**Lead-doped crystals: substitution energy and change in volume per atom**

Table of substitution energy and change in volume per atom for 15 lead-doped crystals. The calculations were done in MACE 0.3.16 with MACE-MPA-0.

```
crystal,crystal structure,defect,substitution energy (eV),change in volume (%)
GaInSbAs,Pmm2,"Pb-doped, cell of 32 atoms",0.815,2.21
AlGa3Sb2As2,P-4m2,"Pb-doped, cell of 32 atoms",0.985,1.87
In2Ag9Au,P4/mmm,"Pb-doped, cell of 24 atoms",0.554,1.54
Sc2AlInN4,C2/m,"Pb-doped, cell of 32 atoms",6.999,3.52
SrAl2InAs,P3m1,"Pb-doped, cell of 30 atoms",0.957,1.61
Ga3AlN4,Pm,"Pb-doped, cell of 32 atoms",5.497,3.66
LiNbO3,R-3,"Pb-doped, cell of 40 atoms",2.741,6.09
Al2Ga3InP6,Pmm2,"Pb-doped, cell of 24 atoms",2.347,3.43
Zr3CN2,P-3m1,"Pb-doped, cell of 24 atoms",6.138,2.64
YAl2,cubic Laves,"Pb-doped, cell of 24 atoms",1.077,2.74
Ti2ReB2,P4/mbm,"Pb-doped, cell of 30 atoms",3.081,2.51
Ga3In2As5,R3m,"Pb-doped, cell of 30 atoms",1.005,0.97
Al4GaSb4P,R3m,"Pb-doped, cell of 40 atoms",0.706,2.28
ScAuO2,R-3m,"Pb-doped, cell of 28 atoms",6.893,4.13
Al2In3N5,R3m,"Pb-doped, cell of 40 atoms",1.530,0.93
```

In most cases the crystal with the larger change in volume per atom also has the higher substitution energy. Compare Pb-doped Al4GaSb4P with Pb-doped Al2In3N5: change in volume per atom is 2.28 % and 0.93 %, substitution energy is 0.706 eV and 1.530 eV. So Pb-doped Al4GaSb4P has the larger change in volume per atom but the lower substitution energy. Among the crystals, 4 contain nitrogen. Their mean substitution energy is 5.041 eV, against 1.924 eV for the remaining ones. The substitution energy runs from 0.554 eV for Pb-doped In2Ag9Au up to 6.999 eV for Pb-doped Sc2AlInN4.

The defects are neutral, and their energies are for atoms exchanged with the pure elements.